Crystals of space group F-43m: longitudinal speed of sound, Young's modulus and Debye temperature

This table gives longitudinal speed of sound, Young's modulus and Debye temperature for 14 crystals of space group F-43m. They were computed in MACE at the MACE-MPA-0 level.

| crystal | longitudinal speed of sound (km/s) | Young's modulus (GPa) | elastic Debye temperature (K) |
|---|---|---|---|
| Li2InCu | 3.984 | 67.06 | 304.9 |
| Zn8SeS6O | 5.041 | 79.60 | 328.4 |
| LiMgPdSn | 4.328 | 85.87 | 297.8 |
| LiMgPtSn | 3.923 | 90.14 | 261.2 |
| BaHfAl4 | 4.678 | 94.05 | 306.8 |
| TaNb5 | 4.981 | 113.21 | 261.9 |
| In5CuO8 | 5.054 | 113.73 | 355.2 |
| TiNi4PbO8 | 5.684 | 146.90 | 435.6 |
| CrCoRuSi | 6.046 | 165.41 | 395.9 |
| TiNiWMo | 5.220 | 172.01 | 328.7 |
| BaSrHfTaO6 | 5.652 | 194.06 | 421.4 |
| TiNi4SiO8 | 7.304 | 197.36 | 589.1 |
| TiCo4W | 5.466 | 214.79 | 400.4 |
| Al4GaCuO8 | 8.353 | 232.00 | 693.2 |

The highest Debye temperature in the table belongs to Al4GaCuO8, at 693.2 K, and the lowest to LiMgPtSn, at 261.2 K. The longitudinal speed of sound and the Debye temperature tend to rise together: a higher longitudinal speed of sound usually goes with a higher Debye temperature. TaNb5 and Li2InCu go against this tendency. The longitudinal speed of sound of TaNb5 is higher (4.981 km/s against 3.984 km/s), yet its Debye temperature is lower: 261.9 K against 304.9 K. The mean Debye temperature is 470.5 K for the 6 crystals that contain oxygen and 319.7 K for the others.